Using VASP with PBE+U, the band gap and net spin moment per atom were calculated for 10 crystals that contain iron, and the results are collected in the table below. For the relaxation of the crystal structures, PBEsol was used, a different method from the one behind these values. It should be said that the mean atomic mass is taken from the formula and not from the calculations.

```
crystal                    band gap (eV)  mean atomic mass (u)  net moment per atom (μB)
AlFe3O6 (R3)                       2.072                  29.1                      0.50
Mn3FeF8 (P2/m)                     2.973                  31.1                      0.08
LiFeNi3AgO8 (R3m)                  0.000                  33.9                      0.43
InFe3O6 (R3)                       2.051                  37.8                      0.50
La2AlFeO6 (P4/mmm)                 0.764                  45.7                      0.50
La2AlFeO6 (C2/m)                   2.761                  45.7                      0.50
GdAl8Fe4 (I4/mmm)                  0.000                  45.9                      0.95
Fe2SeO (R-3m)                      0.000                  51.7                      1.85
BiFeO3 (C2/m)                      0.631                  62.6                      1.00
BiFeO3 (cubic perovskite)          0.000                  62.6                      0.99
```

As a rough trend, the net spin moment per atom is larger for crystals whose mean atomic mass is higher. An exception is LiFeNi3AgO8: its mean atomic mass is higher than that of AlFe3O6 (33.9 u against 29.1 u), yet its net spin moment per atom is smaller (0.43 μB against 0.50 μB).